Calculated shear modulus and Debye temperature for crystals that contain titanium

The table below lists shear modulus and Debye temperature for 9 crystals that contain titanium. These are calculated values, obtained with rigid-ion Morse using LAMMPS. The average atomic mass is just a consequence of the composition, so it is not an output of the calculations.

```
crystal,structure,shear modulus (GPa),mean atomic mass (u),elastic Debye temperature (K)
Ba4TiSn3O12,Im-3m,91.4,57.27,501.7
Sr2ZrTiO6,P4/mcc,94.8,41.03,599.5
TiSiSn2O8,P-1,124.1,36.78,700.6
SrTiO3,cubic perovskite,96.3,36.70,630.2
TiGe4SnO12,C2,59.0,36.06,506.6
Mg2Zr3TiO10,Cm,71.4,33.13,583.5
Ti2MnNi3O8,R-3m,76.8,32.48,589.9
Zr2TiSiO8,I-4,104.3,32.20,688.5
TiSiO4,P2_1,27.0,23.32,428.8
```

The Debye temperature and the shear modulus broadly move together here. A higher Debye temperature usually means a higher shear modulus, though not in every case. Mg2Zr3TiO10 goes against this. Its Debye temperature is higher than that of Ba4TiSn3O12 (583.5 K against 501.7 K), yet its shear modulus is lower (71.4 GPa against 91.4 GPa). The shear modulus is highest for TiSiSn2O8, with 124.1 GPa, and lowest for TiSiO4, with 27.0 GPa.